I calculated the estimated Vickers hardness, minimum direct gap, longitudinal speed of sound and bulk modulus of 7 crystals of space group Cmc2_1 with PBEsol, using the unnamed plane-wave code, and the values are collected below.

| crystal | estimated Vickers hardness (GPa) | minimum direct gap (eV) | longitudinal speed of sound (km/s) | bulk modulus (GPa) |
|---|---|---|---|---|
| Ga3P2N | 9.58 | 1.650 | 6.4 | 109.17 |
| Al3As2P | 6.04 | 1.911 | 6.3 | 77.00 |
| Ga2BP3 | 10.99 | 1.398 | 7.1 | 106.43 |
| AlB2N3 | 32.10 | 4.294 | 12.8 | 291.53 |
| B3P2N | 29.91 | 1.706 | 12.3 | 213.68 |
| Al3P2N | 8.53 | 1.988 | 8.4 | 114.22 |
| Al2GaN3 | 17.31 | 3.285 | 9.1 | 197.02 |

AlB2N3 has the highest bulk modulus in the table (291.53 GPa), and Al3As2P has the lowest bulk modulus (77.00 GPa). Most crystals with a higher bulk modulus also have a higher longitudinal speed of sound. This does not hold for Ga3P2N and Ga2BP3. With 109.17 GPa against 106.43 GPa, Ga3P2N has the higher bulk modulus, yet its longitudinal speed of sound is lower: 6.4 km/s against 7.1 km/s. For the 3 crystals that contain boron, the bulk modulus averages 203.88 GPa, while the others average 124.35 GPa.